For 8 point defects in crystals that contain titanium, substitution energy, change in volume per atom and distance to the site's neighbours were computed. The method was MACE-MPA-0, and the program was MACE. The table shows the results.

```
crystal      crystal structure                                                              defect  substitution energy (eV)  change in volume (%)  mean distance to neighbours (Å)
Ti3Sn                 P6_3/mmc                                          Ga-doped, cell of 24 atoms                       0.0                −1.440                             2.88
Ti3Ga                 P6_3/mmc                                           W-doped, cell of 24 atoms                       0.2                −1.121                             2.86
HfTi3Si8                  C222                                          Zr-doped, cell of 24 atoms                       0.1                 1.821                             2.78
TiMo7                     Cmmm                                          Ta-doped, cell of 32 atoms                       0.2                 0.407                             2.75
TiAs                  P6_3/mmc                                           P-doped, cell of 32 atoms                      −0.3                −0.728                             2.56
TiCr2              cubic Laves                                          Mo-doped, cell of 24 atoms                       0.3                 1.183                             2.52
Ti4Co4SbAs3              P-43m                                          Nb-doped, cell of 24 atoms                       1.0                 0.581                             2.48
BaTiO3                    Cmm2  N-doped, +2.4% biaxial strain in the (110) plane, cell of 30 atoms                       4.6                 0.261                             1.95
```

Crystals with a larger distance to the site's neighbours mostly have a lower substitution energy. W-doped Ti3Ga does not follow this. Its distance to the site's neighbours is larger than that of P-doped TiAs, 2.86 Å against 2.56 Å. Yet its substitution energy is higher: 0.2 eV against −0.3 eV. N-doped BaTiO3 has the highest substitution energy in the table, 4.6 eV. The lowest substitution energy belongs to P-doped TiAs, with −0.3 eV.

Defect energies are given for neutral defects. Atoms are exchanged with the pure elements.